Computed mean nearest-neighbour distance, maximum zone-centre phonon frequency without LO shift and density of crystals that contain oxygen

The following 7 crystals that contain oxygen were calculated with PBE in CP2K, and the table reports their mean nearest-neighbour distance, maximum zone-centre phonon frequency without LO shift and density. Unlike the other columns, the mean atomic mass is obtained from the formula rather than from the calculations.

| crystal | mean nearest-neighbour distance (Å) | mean atomic mass (u) | max. phonon at Γ, no LO shift (cm⁻¹) | density (g/cm³) |
|---|---|---|---|---|
| LaClO (P4/nmm) | 2.664 | 63.5 | 464 | 5.25 |
| ScClO (P4/nmm) | 2.362 | 32.1 | 598 | 3.03 |
| BaCaSn2O6 (P4/mmm) | 2.234 | 51.1 | 728 | 5.91 |
| Ba2TiTaO6 (Fm-3m) | 2.201 | 59.9 | 694 | 7.30 |
| K3Ta2NbO9 (P4/mmm) | 2.170 | 47.7 | 811 | 6.14 |
| HfGeO4 (Cmmm) | 1.964 | 52.5 | 773 | 7.78 |
| Al2CO (R3m) | 1.920 | 20.5 | 764 | 2.94 |

The maximum zone-centre phonon frequencies without LO shift and mean nearest-neighbour distances broadly run against each other: where the maximum zone-centre phonon frequency without LO shift is higher, the mean nearest-neighbour distance is mostly smaller. The trend does not hold for K3Ta2NbO9 and Al2CO. Although the maximum zone-centre phonon frequency without LO shift of K3Ta2NbO9 is higher (811 cm⁻¹ compared with 764 cm⁻¹), its mean nearest-neighbour distance of 2.170 Å is larger than the 1.920 Å of Al2CO.

It should be kept in mind that these calculations do not establish whether each crystal can be made. Some of the crystals exist only on paper.